Computed substitution energy, change in volume per atom and distance to the site's neighbours for point defects in crystals that contain niobium

This memo reports the substitution energy, change in volume per atom and distance to the site's neighbours of 7 point defects in crystals that contain niobium. All values were calculated with PET-OMat-S+D3(BJ) using UPET 0.3.1.

```
crystal,crystal structure,defect,substitution energy (eV),change in volume (%),mean distance to neighbours (Å)
Ta2Nb2AsP3,C2,"Se-doped, cell of 32 atoms",-0.2,-0.05,2.58
NbZn2BiN4,Pm,"Pb-doped, −0.75% biaxial strain in the (010) plane, cell of 32 atoms",0.3,-0.11,2.47
Sr2NbAlO6,Fm-3m,"Ga-doped, cell of 40 atoms",3.2,1.02,1.97
NbInO4,P2/c,"Ga-doped, cell of 24 atoms",-0.1,-3.03,2.06
Ba3Nb2O8,R-3m,"Ta-doped, cell of 26 atoms",-0.9,-0.03,1.86
TaNbAsP,Pc,"Mo-doped, cell of 32 atoms",1.0,-0.58,2.53
LaNbO4,C2/c,"Ca-doped, cell of 24 atoms",3.7,-2.06,2.48
```

The highest substitution energy in the table belongs to Ca-doped LaNbO4 (3.7 eV). The lowest belongs to Ta-doped Ba3Nb2O8 (-0.9 eV). The values of change in volume per atom do not follow those of substitution energy in any recognizable pattern here.

The defects are treated as neutral, and the energies are referenced to the pure elements as the source and sink of atoms.